Substitution energy and change in volume per atom across antimony-doped crystals

The table below lists substitution energy and change in volume per atom for 9 antimony-doped crystals. All values are calculated, using MACE-MPA-0 in MACE.

| crystal | crystal structure | defect | substitution energy (eV) | change in volume (%) |
|---|---|---|---|---|
| MgGaInO4 | R3m | Sb-doped, cell of 28 atoms | 4.95 | 4.97 |
| Mg2SiGeN4 | P2_1 | Sb-doped, cell of 32 atoms | 4.36 | 3.92 |
| MgZnSi2O6 | R3 | Sb-doped, cell of 40 atoms | 5.52 | 3.88 |
| BaSi2 | P4_132 | Sb-doped, cell of 24 atoms | −0.04 | 2.75 |
| CsLaS2 | R-3m | Sb-doped, cell of 28 atoms | 3.07 | 2.35 |
| Al3Ga4BAs4N4 | P3m1 | Sb-doped, cell of 32 atoms | 1.62 | 1.74 |
| GaCuHg2Se4 | I-42m | Sb-doped, cell of 32 atoms | 1.14 | 1.57 |
| Cu2ZnSnSe4 | I-42m | Sb-doped, cell of 32 atoms | 0.94 | 0.93 |
| Pd5SnP | P4/mmm | Sb-doped, cell of 28 atoms | 0.52 | 0.18 |

Substitution energy and change in volume per atom tend to go together. Where the substitution energy is higher, the change in volume per atom is usually larger too. Sb-doped GaCuHg2Se4 and Sb-doped BaSi2 go against this. Sb-doped GaCuHg2Se4 has the higher substitution energy of the two (1.14 eV against −0.04 eV), but its change in volume per atom is smaller: 1.57 % against 2.75 %.

All defects here are neutral, and the energies refer to exchange of atoms with the pure elements.